**Results for crystals that contain indium: bulk modulus, Poisson's ratio and Young's modulus**

Each row of the table is one of 11 crystals that contain indium. The columns hold bulk modulus, Poisson's ratio and Young's modulus, and these were computed in the unnamed code with PBE+D3(BJ).

\begin{tabular}{lrrr}
\hline
crystal & bulk modulus (GPa) & Poisson's ratio & Young's modulus (GPa) \\
\hline
In2Te3 (R-3m) & 42.8 & 0.32 & 45 \\
In4Te3S (Pm) & 23.6 & 0.26 & 34 \\
InSe (C2/m) & 32.5 & 0.26 & 46 \\
InS (P6\_3/mmc) & 29.9 & 0.27 & 41 \\
In4SeS3 (R3m) & 29.3 & 0.27 & 41 \\
In4Te2SeS (Pm) & 24.9 & 0.28 & 33 \\
GaIn3Se3S (Pm) & 28.6 & 0.26 & 41 \\
In4TeSe2S (Pm) & 25.4 & 0.26 & 37 \\
InTe (C2/m) & 30.2 & 0.27 & 43 \\
In8TeSe6S (R3m) & 25.6 & 0.26 & 37 \\
InS (C2/m) & 36.5 & 0.27 & 51 \\
\hline
\end{tabular}

Compare the columns for bulk modulus and Young's modulus. Where the bulk modulus is higher, the Young's modulus is mostly higher too. The tendency does not hold everywhere. Take In2Te3 and InSe. The bulk modulus of In2Te3 is 42.8 GPa and that of InSe is 32.5 GPa, so In2Te3 has the higher bulk modulus. Even so, the Young's modulus of In2Te3 is lower than that of InSe, 45 GPa compared with 46 GPa. For the Young's modulus, the two ends of the range are InS (C2/m) and In4Te2SeS. InS (C2/m) sits at the top with 51 GPa, and In4Te2SeS sits at the bottom with 33 GPa. For the Young's modulus, a mean of 38 GPa holds for the 6 crystals that contain tellurium, and a mean of 44 GPa for the others. In InS (C2/m) 51 GPa, InSe 46 GPa, InTe 43 GPa, a single element is swapped for the next member of its group. With each swap the Young's modulus goes down.